For 12 point defects in crystals that contain nitrogen, the distance to the site's neighbours, maximum gap near the Fermi level and change in volume per atom were calculated with r2SCAN, using VASP 6.6.1, and are collected in the table.

| crystal | crystal structure | defect | mean distance to neighbours (Å) | max. gap near the Fermi level (eV) | change in volume (%) |
|---|---|---|---|---|---|
| GaInN2 | P3m1 | S-doped, cell of 36 atoms | 2.436 | 0.5 | 3.6 |
| Sc3AlN4 | Cmmm | S-doped, cell of 32 atoms | 2.390 | 0.6 | 3.4 |
| ScInN2 | P2/m | C-doped, cell of 24 atoms | 2.316 | 1.3 | 1.0 |
| ScAlInN3 | P3m1 | 8.33% O | 2.287 | 2.2 | 0.0 |
| Al2GaInN4 | P-42m | Pb-doped, cell of 32 atoms | 2.285 | 1.1 | 3.6 |
| Sc5AlN6 | C2/m | C-doped, cell of 24 atoms | 2.263 | 0.3 | 1.0 |
| Sc4InN5 | R-3m | 8.33% Hf | 2.225 | 0.8 | -0.1 |
| YScAl2N4 | P2/m | Ti-doped, cell of 32 atoms | 2.180 | 0.8 | -1.3 |
| AlIn5N6 | R3 | 8.33% O | 2.169 | 0.2 | 0.9 |
| MgTiN2 | Pnma | C-doped, cell of 32 atoms | 2.109 | 0.7 | 0.8 |
| AlGa2N3 | Immm | 6.67% C | 2.087 | 1.4 | 0.9 |
| Al2InN3 | Cmc2_1 | Sn-doped, cell of 24 atoms | 2.078 | 1.4 | 4.5 |

No consistent tendency links the distance to the site's neighbours to the change in volume per atom among the listed crystals. The mean change in volume per atom is 0.7 % for the 6 crystals that contain scandium and 2.4 % for all others. The largest change in volume per atom in the table is found for Sn-doped Al2InN3 (4.5 %), the smallest for Ti-doped YScAl2N4 (-1.3 %).